**Table: bulk modulus and Drude plasma energy of crystals of the CsCl type**

We ran PW91 calculations in VASP for 7 crystals of the CsCl type. The table gives the resulting bulk modulus and Drude plasma energy for each of them.

```
crystal,bulk modulus (GPa),Drude plasma energy (eV)
AlCo,180.71,4.0
TiRu,214.72,4.8
AlFe,177.85,5.7
AlNi,159.92,7.2
GaRu,201.79,7.3
AlRu,204.62,7.7
TaNb,184.96,8.9
```

- If you sort the crystals by Drude plasma energy, the bulk modulus does not rise or fall in any clear pattern.
- TiRu has the highest bulk modulus of all entries (214.72 GPa), while AlNi has the lowest (159.92 GPa).
- Among the entries, 3 crystals contain ruthenium. Their bulk modulus averages 207.04 GPa, and that of the other crystals 175.86 GPa.